Computed maximum shift of a host atom, outward shift of the neighbours and defect formation energy for point defects in crystals that contain lithium

Each of the 15 point defects in crystals that contain lithium in the table was calculated with PET-MAD-S 1.6 using UPET 0.3.1, and the columns give their maximum shift of a host atom, outward shift of the neighbours and defect formation energy.

\begin{tabular}{lrrrrr}
\hline
crystal & crystal structure & defect & max. shift of a host atom (Å) & mean outward shift of neighbours (Å) & defect formation energy (eV) \\
\hline
LiSbTe2 & R-3m & Li-on-Sb antisite, −1\% biaxial strain in the (0001) plane, cell of 28 atoms & 0.2 & -0.06 & -1.2 \\
LiC6 & P6/mmm & Li vacancy, −3\% biaxial strain in the (0001) plane, cell of 41 atoms & 0.0 & -0.03 & -0.5 \\
LiGaAg2 & Heusler & Li-on-Ga antisite, cell of 32 atoms & 0.0 & -0.01 & 0.1 \\
LiIn2Pt & Heusler & Pt-on-In antisite, cell of 32 atoms & 0.2 & -0.05 & 0.2 \\
Li & R-3m & Li vacancy (site 1 of 2), cell of 47 atoms & 0.1 & -0.03 & 0.6 \\
Li2CdGe & Heusler & Ge vacancy, cell of 31 atoms & 0.1 & 0.00 & 0.8 \\
LiIn & CsCl type & Li vacancy, cell of 31 atoms & 0.1 & -0.11 & 0.9 \\
Li4In2CdPd & R3m & Cd vacancy, cell of 31 atoms & 0.1 & -0.03 & 1.0 \\
Li3In & I4/mmm & Li vacancy (site 1 of 2), cell of 31 atoms & 0.1 & -0.05 & 1.0 \\
LiBe2 & cubic Laves & Be vacancy, cell of 47 atoms & 0.0 & 0.02 & 1.3 \\
Li2IrOsO6 & R-3 & Ir-on-Os antisite, cell of 40 atoms & 0.1 & 0.04 & 1.4 \\
Li3Ga2 & R-3m & Li-on-Ga antisite, cell of 35 atoms & 0.1 & 0.02 & 1.5 \\
LiPd2Sn & Heusler & Sn-on-Li antisite, cell of 32 atoms & 0.1 & 0.00 & 1.6 \\
LiZr4CuS8 & F-43m & S vacancy (next to 1 Li and 3 Zr), cell of 27 atoms & 1.8 & 0.71 & 4.2 \\
LiTa2S4 & – & Ta vacancy, sheet, cell of 27 atoms & 0.2 & 0.04 & 4.9 \\
\hline
\end{tabular}

The defect formation energy ranges from -1.2 eV for the Li-on-Sb antisite in LiSbTe2 to 4.9 eV for the Ta vacancy in LiTa2S4. If the crystals are compared in pairs, the one with the higher defect formation energy mostly has the larger outward shift of the neighbours too. The trend does not hold for the Li vacancy in LiIn and the Li vacancy in LiC6. With 0.9 eV, the Li vacancy in LiIn has the higher defect formation energy (against -0.5 eV for the Li vacancy in LiC6), but its outward shift of the neighbours is smaller: -0.11 Å against -0.03 Å. A further exception is found for the Li vacancy in Li3In and the Li-on-Ga antisite in LiGaAg2. The defect formation energy of the Li vacancy in Li3In is higher (1.0 eV against 0.1 eV), yet its outward shift of the neighbours is smaller (-0.05 Å against -0.01 Å). We treat the defects as neutral and give their energies for the exchange of atoms with the pure elements.